Effective hole mass and minimum direct gap across crystals of space group P3m1

Using SIESTA with LDA, we obtained the effective hole mass and minimum direct gap of 14 crystals of space group P3m1, listed in the table below. Structures used here come from earlier relaxations with rev-vdW-DF2.

```
crystal      hole mass (mₑ)  minimum direct gap (eV)
ScGe2SbTe5             0.12                    0.398
GaB3P2N2               0.96                    0.621
AlB3P2N2               1.12                    0.624
WMoTe3Se               1.38                    0.678
ScGe2SbSe5             0.73                    0.700
W2Mo2Te3Se5            1.28                    0.751
ScGe2SbS5              1.29                    0.829
HfSn2Se4S2             0.27                    0.860
AlB5P2N4               0.49                    0.906
W3MoTeSe7              1.38                    0.964
Mo2TeSe3               1.22                    1.005
W2TeSe3                1.01                    1.095
Hf2Se3S                0.24                    1.159
Mo2SeS3                0.83                    1.332
```

- Of all entries, Mo2SeS3 has the largest minimum direct gap, 1.332 eV, and ScGe2SbTe5 the smallest, 0.398 eV.
- We find no clear link between the minimum direct gap and the effective hole mass for this set of crystals.
- The mean minimum direct gap is 0.949 eV for the 9 crystals that contain selenium and 0.676 eV for the remaining ones.